This table covers 9 crystals of four elements. It shows effective electron mass, effective hole mass, volume per atom and formation energy. These were computed with PBEsol, using GPAW.

```
crystal,structure,electron mass (mₑ),hole mass (mₑ),volume per atom (Å³),formation energy (eV/atom)
AlGa2SbAs2,Pmn2_1,0.04,0.10,24.8,-0.26
Al3Ga4InAs8,R3m,0.04,0.11,23.6,-0.33
BaCdPF,P4/nmm,0.27,0.43,21.7,-1.84
HfTiSn2O6,Amm2,0.96,0.49,13.4,-2.43
Cd2Pb2Te3Se,P3m1,0.25,0.68,37.5,-0.28
SrLi3GaTe4,P-43m,0.27,0.83,30.8,-0.70
Rb2KAsCl6,Fm-3m,0.62,1.48,31.1,-1.51
HfSnN2F2,P-4m2,0.34,1.57,11.7,-1.63
BaSrTe4O12,Amm2,1.09,2.23,14.3,-1.63
```

The largest volume per atom in the table belongs to Cd2Pb2Te3Se. The smallest belongs to HfSnN2F2. As a rule, a higher formation energy comes with a larger volume per atom. The rule is not strict. AlGa2SbAs2 and Rb2KAsCl6 are one exception. The formation energy of AlGa2SbAs2 is higher (-0.26 eV/atom against -1.51 eV/atom). But its volume per atom is smaller (24.8 Å³ against 31.1 Å³).